## The density, band gap, formation energy and density of states near the Fermi level of crystals of space group Pm from calculation

For 12 crystals of space group Pm, the table gives the density, band gap, formation energy and density of states near the Fermi level as calculated with r2SCAN+rVV10 in VASP 6.6.1.

```
crystal     density (g/cm³)  band gap (eV)  formation energy (eV/atom)  DOS within 0.2 eV of the Fermi level (states/eV per atom)
ReSnTe2Se2             7.71           0.00                      −0.103                                                        0.4
PtReTe2Se2             9.47           0.00                      −0.122                                                        0.4
PtWTe2Se2              8.99           0.00                      −0.198                                                        0.3
Co2NiIrGe4            10.02           0.00                      −0.210                                                        0.4
MoSnSe2S2              5.47           0.00                      −0.394                                                        0.3
CdSnTeSe               6.59           0.00                      −0.421                                                        0.2
MoSnSeS3               4.91           0.00                      −0.428                                                        0.3
Pt3WSi4               12.25           0.00                      −0.513                                                        0.4
HfPt3Si4              11.41           0.00                      −0.587                                                        0.4
TiPt3Si4              10.17           0.00                      −0.637                                                        0.5
ReMoS4                 6.35           0.00                      −0.736                                                        0.5
TiSnSeS3               4.26           0.00                      −0.961                                                        0.1
```

No clear relation between formation energy and density appears in these data. In the table, the highest formation energy belongs to ReSnTe2Se2 (−0.103 eV/atom) and the lowest formation energy to TiSnSeS3 (−0.961 eV/atom).